Effective electron mass and formation energy across crystals that contain magnesium

The rows hold 9 crystals that contain magnesium. Their effective electron mass and formation energy are calculated values, obtained with PBE in CP2K. The mean atomic mass was not computed. It is read off the chemical formula.

```
crystal     structure  electron mass (mₑ)  formation energy (eV/atom)  mean atomic mass (u)
SrMg2N2         P-3m1               0.182                       -0.66                 32.85
MgZnSe2          P3m1               0.129                       -0.94                 61.91
Mg6CdS7          R-3m               0.402                       -1.29                 34.48
Mg2Zn3CdO6       P3m1               0.198                       -1.70                 37.76
CaMgSO           Pmmm               0.245                       -1.81                 28.11
SrMgMoPbO6        I-4               1.255                       -2.20                 51.11
Mg2TaAlO6      P4/mmm               0.336                       -2.56                 35.25
MgTa2O6      P4_2/mnm               1.573                       -2.96                 53.58
MgHfSi2O7          C2               0.609                       -2.97                 33.72
```

Sort the rows by formation energy, and the effective electron mass mostly falls. One exception is Mg6CdS7. Its formation energy is higher than that of CaMgSO, -1.29 eV/atom against -1.81 eV/atom. Yet its effective electron mass is larger, 0.402 mₑ against 0.245 mₑ.

The effective electron mass of MgTa2O6 is the largest here, at 1.573 mₑ. That of MgZnSe2 is the smallest, at 0.129 mₑ. The formation energy of MgTa2O6 is -2.96 eV/atom, that of MgHfSi2O7 is -2.97 eV/atom, nearly the same. The effective electron mass is 1.573 mₑ for MgTa2O6 but 0.609 mₑ for MgHfSi2O7.